The table below lists 9 crystals of space group I4/mmm with their basal-plane Drude plasma energy, product of resistivity and mean free path and density of states near the Fermi level, all calculated with PBE in VASP 6.6.1.

| crystal | basal-plane Drude plasma energy (eV) | resistivity × mean free path (×10⁻¹⁶ Ω m²) | DOS within 0.2 eV of the Fermi level (states/eV per atom) |
|---|---|---|---|
| LaCo2Ge2 | 2.934 | 14.0 | 0.927 |
| Li2PdH2 | 3.810 | 37.7 | 0.085 |
| LaNi2Sn2 | 4.066 | 12.4 | 0.792 |
| YPd2Si2 | 4.512 | 11.4 | 0.497 |
| YAg2 | 4.588 | 16.4 | 0.430 |
| SrAl4 | 5.001 | 22.1 | 0.247 |
| Ni3Cu | 5.407 | 7.9 | 1.247 |
| Ni2PdPt | 6.112 | 6.0 | 1.503 |
| TaMo2 | 7.088 | 9.1 | 0.428 |

The density of states near the Fermi level ranges from 0.085 states/eV per atom for Li2PdH2 up to 1.503 states/eV per atom for Ni2PdPt. There is a general tendency for the product of resistivity and mean free path to be smaller in crystals whose density of states near the Fermi level is higher. Compare LaCo2Ge2 with TaMo2. Although the density of states near the Fermi level of LaCo2Ge2 (0.927 states/eV per atom) is higher than that of TaMo2 (0.428 states/eV per atom), the product of resistivity and mean free path of LaCo2Ge2 (14.0 ×10⁻¹⁶ Ω m²) is larger than that of TaMo2 (9.1 ×10⁻¹⁶ Ω m²).